A computational survey of extinction coefficient at 193 nm, onset of strong absorption and static permittivity in crystals that contain copper

Calculated values of the extinction coefficient at 193 nm, onset of strong absorption and static permittivity are presented for 7 crystals that contain copper. The calculations were carried out with VASP at the PBEsol level.

| crystal | structure | extinction coefficient at 193 nm | onset of absorption above 10 per μm (eV) | static relative permittivity |
|---|---|---|---|---|
| YCuS2 | P-4m2 | 1.7 | 2.2 | 11.14 |
| CuBSe2 | I-42d | 2.1 | 2.4 | 10.76 |
| AlCuS2 | P6_3/mmc | 1.9 | 2.6 | 9.89 |
| AlCuO2 | P6_3/mmc | 0.8 | 2.6 | 9.52 |
| CuBS2 | I-42d | 1.2 | 2.9 | 9.65 |
| AlCuS2 | I-42d | 1.8 | 3.0 | 8.75 |
| CuCSN | P6_3mc | 0.7 | 3.1 | 5.67 |

Across the table, the static permittivity spans from 5.67 in CuCSN up to 11.14 in YCuS2. The onset of strong absorption and the static permittivity broadly move in opposite directions: where the former is higher, the latter is usually lower. Comparing CuBS2 with AlCuO2 illustrates a departure from the trend. With an onset of strong absorption of 2.9 eV against 2.6 eV, CuBS2 might be expected to follow the pattern, yet its static permittivity of 9.65 is higher than the 9.52 found for AlCuO2.